Using optB88-vdW in VASP 6.6.1, we calculated the density, band gap and mean nearest-neighbour distance of 12 crystals that contain fluorine, which the table below summarizes.

\begin{tabular}{lrrrr}
\hline
crystal & structure & density (g/cm³) & band gap (eV) & mean nearest-neighbour distance (Å) \\
\hline
KMgF3 & cubic perovskite & 3.1 & 7.331 & 2.16 \\
KMnF3 & cubic perovskite & 3.4 & 1.410 & 2.27 \\
KFeF3 & P4/mmm & 3.6 & 0.000 & 2.22 \\
KCdF3 & cubic perovskite & 4.0 & 3.083 & 2.39 \\
ScAgF4 & R-3m & 4.8 & 2.422 & 2.16 \\
BaAlGeF & P4/nmm & 4.8 & 0.000 & 2.64 \\
BaGaGeF & P4/nmm & 5.5 & 0.000 & 2.66 \\
LuYF6 & P2/m & 5.6 & 7.415 & 2.21 \\
LaLuF6 & P2/m & 5.7 & 6.412 & 2.26 \\
Cs2PtF6 & P-3m1 & 5.8 & 2.521 & 2.23 \\
LuAgF4 & R-3m & 7.0 & 2.184 & 2.23 \\
CdPbF4 & P4/mmm & 7.2 & 2.932 & 2.42 \\
\hline
\end{tabular}

The density is highest for CdPbF4 (7.2 g/cm³) and lowest for KMgF3 (3.1 g/cm³). No systematic trend connects the mean nearest-neighbour distance with the density in the table. The 4 crystals that contain potassium have a mean density of 3.5 g/cm³, compared with 5.8 g/cm³ for the others.